Crystals that contain cobalt: net spin moment per atom and formation energy

The table covers 13 crystals that contain cobalt. Each row gives the net spin moment per atom and formation energy as calculated with LDA in VASP.

```json
[
  {"crystal": "CaCeCoO4", "structure": "Aem2", "net moment per atom (μB)": 0.00, "formation energy (eV/atom)": -2.84},
  {"crystal": "SrCoO2", "structure": "P3_121", "net moment per atom (μB)": 0.70, "formation energy (eV/atom)": -1.99},
  {"crystal": "Ba2SrCo3O6", "structure": "C2", "net moment per atom (μB)": 0.70, "formation energy (eV/atom)": -1.98},
  {"crystal": "TaCo4Ni2Mo", "structure": "Amm2", "net moment per atom (μB)": 0.07, "formation energy (eV/atom)": -0.26},
  {"crystal": "AlCo3", "structure": "Cu3Au type", "net moment per atom (μB)": 0.32, "formation energy (eV/atom)": -0.23},
  {"crystal": "CrCoAs", "structure": "P4/nmm", "net moment per atom (μB)": 0.62, "formation energy (eV/atom)": -0.16},
  {"crystal": "CoNiSi", "structure": "half-Heusler", "net moment per atom (μB)": 0.19, "formation energy (eV/atom)": -0.12},
  {"crystal": "FeCoNiPt", "structure": "Pmmm", "net moment per atom (μB)": 1.30, "formation energy (eV/atom)": -0.09},
  {"crystal": "Fe3CoNi8", "structure": "P2/m", "net moment per atom (μB)": 1.18, "formation energy (eV/atom)": -0.05},
  {"crystal": "Co2Ni", "structure": "CdI2 type", "net moment per atom (μB)": 1.24, "formation energy (eV/atom)": 0.00},
  {"crystal": "FeCoNi2", "structure": "C2/m", "net moment per atom (μB)": 1.25, "formation energy (eV/atom)": 0.01},
  {"crystal": "Fe5Co3Pd2", "structure": "P4/mmm", "net moment per atom (μB)": 1.87, "formation energy (eV/atom)": 0.05},
  {"crystal": "Fe3Co2Pd2", "structure": "R3m", "net moment per atom (μB)": 1.55, "formation energy (eV/atom)": 0.14}
]
```

There is a tendency for the formation energy to be higher where the net spin moment per atom is larger. SrCoO2 and CoNiSi go against this: the net spin moment per atom of SrCoO2 is larger (0.70 μB against 0.19 μB), yet its formation energy is lower (-1.99 eV/atom against -0.12 eV/atom). The comparison of Ba2SrCo3O6 with AlCo3 likewise goes against the trend. The net spin moment per atom of Ba2SrCo3O6 is larger (0.70 μB vs. 0.32 μB), yet the formation energy of Ba2SrCo3O6 is lower (-1.98 eV/atom vs. -0.23 eV/atom). CaCeCoO4 sits at the low end with a formation energy of -2.84 eV/atom, and Fe3Co2Pd2 at the high end with 0.14 eV/atom.